Using the unnamed code with PBEsol, the mean nearest-neighbour distance, ionisation energy, band gap and surface energy were calculated for 8 films that contain gallium, and the table below presents them side by side.

| crystal | crystal structure | film | mean nearest-neighbour distance (Å) | ionisation energy (eV) | band gap (eV) | surface energy (J/m²) |
|---|---|---|---|---|---|---|
| Al2Ga2GeO8(001) | C2/m | 7.6 Å | 1.82 | 6.75 | 1.3 | 1.388 |
| ScZnGaO4(11-20) | R3m | 4.9 Å | 1.91 | 5.83 | 2.5 | 1.290 |
| AlGa4P5(11-20) | R3m | 7.7 Å | 2.33 | 5.45 | 1.1 | 0.898 |
| Al2GaInP4(11-20) | R3m | 9.8 Å | 2.37 | 5.50 | 1.0 | 0.843 |
| AlGa2In3P6(100) | C2 | 6.0 Å | 2.39 | 5.51 | 0.7 | 0.793 |
| GaInP2(110) | Pmn2_1 | 3.6 Å | 2.32 | 4.75 | 0.4 | 0.779 |
| NbGaO4(010) | Cmmm | 10.0 Å | 1.95 | 7.24 | 1.7 | 0.361 |
| GaCl2(001) | Pnna | 14.2 Å | 2.31 | 7.00 | 3.6 | 0.036 |

NbGaO4(010) stands out with an ionisation energy of 7.24 eV, the highest in the table, while the ionisation energy of GaInP2(110), at 4.75 eV, is the lowest. A general trend links the two properties, in that a higher ionisation energy usually comes with a larger band gap. AlGa2In3P6(100) and AlGa4P5(11-20) run against this tendency. AlGa2In3P6(100) has the higher ionisation energy (5.51 eV against 5.45 eV), while its band gap of 0.7 eV is smaller than the 1.1 eV of AlGa4P5(11-20). If we separate out the 4 crystals that contain phosphorus, their mean ionisation energy is 5.30 eV, while the others average 6.71 eV.